Calculated median optical transition energies of crystals that contain phosphorus

Listed below are 10 crystals that contain phosphorus together with their median optical transition energies, as calculated in VASP at the r2SCAN (shifted to the G0W0@r2SCAN gap) level. The mean atomic mass in the table is not a calculated result. It follows directly from the chemical formula.

| crystal | structure | mean atomic mass (u) | median optical transition energy (eV) |
|---|---|---|---|
| Sc2In2P3F3 | C2 | 46.9 | 4.5 |
| MgBe3Ge4P8 | C2 | 36.9 | 5.4 |
| MgBeGe2P4 | I-4 | 37.8 | 5.4 |
| MgAs2P2 | P2_1/c | 47.2 | 4.9 |
| MgGeP2 | I-42d | 39.7 | 5.2 |
| BeGeP2 | I-42d | 35.9 | 5.5 |
| MgAs3P | Pc | 56.0 | 4.6 |
| MgP4 | P2_1/c | 29.6 | 5.5 |
| Mg3BeGe4P8 | C2 | 38.8 | 5.4 |
| AlGa4In3P8 | Pm | 56.1 | 5.3 |

The mean median optical transition energy is 5.4 eV among the 4 crystals that contain beryllium and 5.0 eV among those that do not. As a general trend, a crystal with a higher median optical transition energy tends to have a lower mean atomic mass. The trend does not hold for AlGa4In3P8 and Sc2In2P3F3. Although the median optical transition energy of AlGa4In3P8 is higher (5.3 eV against 4.5 eV), its mean atomic mass of 56.1 u is higher than the 46.9 u of Sc2In2P3F3.